## Young's modulus and transverse speed of sound for a set of crystals of space group P4/mmm

The values in the table come from MACE-MPA-0 calculations in MACE 0.3.16 and give the Young's modulus and transverse speed of sound of 12 crystals of space group P4/mmm.

```
crystal,Young's modulus (GPa),transverse speed of sound (km/s)
YPbPSe,82.7,2.2
Ba2SrBiP,34.9,1.6
LaPb2Bi,39.0,1.2
TiNbC2,483.1,5.6
MgTiPd2,73.1,1.9
Mg2SnPBr3,48.7,2.2
NbCu6Mo,114.4,2.1
Al5Co,100.5,3.2
NbCo2Ir,327.8,3.2
NbRu,160.0,2.4
Cs2AuPI6,23.9,1.3
NiPdSn4,58.8,1.6
```

The Young's modulus is highest for TiNbC2, at 483.1 GPa, and lowest for Cs2AuPI6, at 23.9 GPa. Where the transverse speed of sound is higher, the Young's modulus is mostly higher too.

An exception is Mg2SnPBr3: its transverse speed of sound of 2.2 km/s is higher than that of MgTiPd2 (1.9 km/s), while its Young's modulus of 48.7 GPa is lower than that of MgTiPd2 (73.1 GPa). For the crystals that contain niobium, 4 in number, the mean Young's modulus is 271.3 GPa, while the remaining crystals average 57.7 GPa.